Calculated elastic constant C44, shear modulus and effective hole mass of crystals of space group I-4

This table gives calculated values of the elastic constant C44, shear modulus and effective hole mass for 15 crystals of space group I-4. The calculations used PBEsol as implemented in GPAW.

| crystal | C44 (GPa) | shear modulus (GPa) | hole mass (mₑ) |
|---|---|---|---|
| YTaSi2O8 | 85.97 | 104.36 | 1.487 |
| AlGaCdTe4 | 25.41 | 17.34 | 0.248 |
| ZnAg2SiS4 | 24.27 | 20.85 | 0.918 |
| AlPO4 | 16.37 | 21.01 | 4.889 |
| Si9Ge | 72.21 | 60.24 | 0.208 |
| ZnGaInSe4 | 27.33 | 21.95 | 0.240 |
| AlIn4SbP4 | 42.06 | 31.94 | 0.150 |
| TiSnS4 | 14.45 | 10.11 | 0.766 |
| Si9Sn | 67.13 | 55.68 | 0.208 |
| ZnGaInTe4 | 22.81 | 18.89 | 0.181 |
| Be2GeSnP4 | 69.01 | 56.68 | 0.238 |
| CaIn2Te4 | 8.09 | 6.62 | 0.942 |
| LiBePS4 | 29.24 | 19.59 | 1.157 |
| GaInCdTe4 | 22.03 | 16.79 | 0.175 |
| HfSnS4 | 11.04 | 6.86 | 0.975 |

The shear modulus generally follows the elastic constant C44. A higher elastic constant C44 usually comes with a higher shear modulus, though not in every case. The trend does not hold everywhere. Compared with AlPO4, AlGaCdTe4 has a higher elastic constant C44 (25.41 GPa against 16.37 GPa), but its shear modulus is lower (17.34 GPa against 21.01 GPa).

Grouping the table shows a mean shear modulus of 60.28 GPa among the 4 crystals that contain silicon and of 20.71 GPa among the remainder. The highest shear modulus in the table belongs to YTaSi2O8 (104.36 GPa), the lowest to CaIn2Te4 (6.62 GPa).